Each row of the table is one of 7 crystals of space group Pm-3m that contain boron, and the columns give the lattice parameter a and density of states near the Fermi level. These numbers were not measured but calculated, with PBEsol in SIESTA 5.4.2.

| crystal | a (Å) | DOS within 0.2 eV of the Fermi level (states/eV per atom) |
|---|---|---|
| La3InB | 5.2647 | 0.937 |
| YAg3B | 4.4298 | 0.396 |
| YPd3B | 4.2596 | 0.608 |
| YRh3B | 4.1597 | 0.698 |
| LaB6 | 4.1560 | 0.131 |
| ScZn3B | 4.1303 | 0.569 |
| YB6 | 4.0876 | 0.124 |

There is a tendency in the table: where the density of states near the Fermi level is higher, the lattice parameter a is usually larger as well. It is a tendency, not a strict law, so some crystals may not follow it. We can see an exception when we compare YRh3B with YAg3B. YRh3B has the higher density of states near the Fermi level (0.698 states/eV per atom against 0.396 states/eV per atom), and yet its lattice parameter a of 4.1597 Å is smaller than the 4.4298 Å of YAg3B. The crystal with the largest lattice parameter a is La3InB (5.2647 Å), and the one with the smallest lattice parameter a is YB6 (4.0876 Å).